Calculated density and volume per atom of crystals of space group P3m1

Calculations with PET-OMat-S in UPET give the density and volume per atom of 10 crystals of space group P3m1, collected in the table. Mean atomic masses follow from the composition and are not outputs of the calculations.

| crystal | density (g/cm³) | mean atomic mass (u) | volume per atom (Å³) |
|---|---|---|---|
| ZnHgBiBr | 6.5 | 138.7 | 35.455 |
| LiAg | 5.5 | 57.4 | 17.447 |
| NiAuPdGe | 11.7 | 108.7 | 15.430 |
| CoCu2Pt3 | 15.4 | 128.5 | 13.842 |
| AlNi | 5.6 | 42.8 | 12.775 |
| MgZn2O3 | 4.6 | 33.8 | 12.350 |
| HfTa4NbC6 | 12.9 | 88.9 | 11.449 |
| YAl3B2N6 | 3.7 | 23.0 | 10.202 |
| B3SbN2 | 5.1 | 30.4 | 9.902 |
| Al2BN3 | 3.2 | 17.8 | 9.146 |

With 35.455 Å³, ZnHgBiBr shows the largest volume per atom. Al2BN3 shows the smallest, with 9.146 Å³. In most cases, the mean atomic mass is higher where the volume per atom is larger.

LiAg departs from this trend: its volume per atom of 17.447 Å³ exceeds the 13.842 Å³ of CoCu2Pt3, yet its mean atomic mass of 57.4 u is lower than the 128.5 u of CoCu2Pt3. Averaged over the 3 crystals that contain boron, the volume per atom is 9.750 Å³. The remaining crystals average 16.964 Å³.